### Table of substitution energy and change in volume per atom for point defects in crystals that contain selenium

Each row holds one of 7 point defects in crystals that contain selenium. The columns give the substitution energy and change in volume per atom, calculated with rVV10 in the unnamed code.

```
crystal   crystal structure                      defect  substitution energy (eV)  change in volume (%)
HfSe2             CdI2 type  Mo-doped, cell of 27 atoms                       3.3                −1.829
ZrSn3Se8               P2/m  Al-doped, cell of 36 atoms                      −0.6                −1.652
SnSe2             CdI2 type  Ca-doped, cell of 27 atoms                      −1.4                −0.805
AlSe                 P6_3mc  Br-doped, cell of 48 atoms                       0.9                −0.058
WSe2               P6_3/mmc  Rh-doped, cell of 24 atoms                       2.0                 0.625
Ge8Se7S                  Pm   I-doped, cell of 32 atoms                       0.6                 1.085
Ga8Se5S3               P3m1  Sn-doped, cell of 48 atoms                       1.3                 1.317
```

The substitution energy and the change in volume per atom show no clear relation in this table. Defect energies are given for neutral defects. The reference for exchanged atoms is the pure elements.